Below are 9 tin-doped crystals that contain arsenic with their distance to the site's neighbours and change in volume per atom, each calculated with CHGNet 0.3.0 using the chgnet package.

| crystal | crystal structure | defect | mean distance to neighbours (Å) | change in volume (%) |
|---|---|---|---|---|
| GaIn3As4 | R3m | Sn-doped, cell of 32 atoms | 2.672 | 0.1 |
| Al2Ga2InAs5 | R3m | Sn-doped, cell of 40 atoms | 2.663 | 1.0 |
| Al5Sb2As2P | Cm | Sn-doped, cell of 30 atoms | 2.669 | -0.2 |
| AlAs | zinc blende | Sn-doped, cell of 54 atoms | 2.646 | 0.9 |
| Al3Ga2As5 | R3m | Sn-doped, cell of 30 atoms | 2.649 | 1.6 |
| In4SbAs3 | P-43m | Sn-doped, cell of 32 atoms | 2.805 | -0.2 |
| GaInAs2 | P3m1 | Sn-doped, cell of 36 atoms | 2.752 | 0.9 |
| AlGa4As5 | Imm2 | Sn-doped, cell of 30 atoms | 2.653 | 2.2 |
| In5Sb3As2 | R3m | Sn-doped, cell of 30 atoms | 2.848 | -0.3 |

Sn-doped AlGa4As5 shows the largest change in volume per atom in the table, at 2.2 %, while Sn-doped In5Sb3As2 shows the smallest change in volume per atom, at -0.3 %. The change in volume per atom and the distance to the site's neighbours mostly run in opposite directions: a larger change in volume per atom usually comes with a smaller distance to the site's neighbours. Sn-doped GaInAs2 runs against this trend. Its change in volume per atom is larger than that of Sn-doped Al5Sb2As2P (0.9 % against -0.2 %), yet its distance to the site's neighbours is larger (2.752 Å against 2.669 Å). Sn-doped AlGa4As5 and Sn-doped AlAs also break the tendency. The change in volume per atom of Sn-doped AlGa4As5 is larger (2.2 % against 0.9 %), but its distance to the site's neighbours is larger, at 2.653 Å against 2.646 Å. Averaged over the 3 crystals that contain antimony, the change in volume per atom is -0.2 %. The remaining crystals average 1.1 %.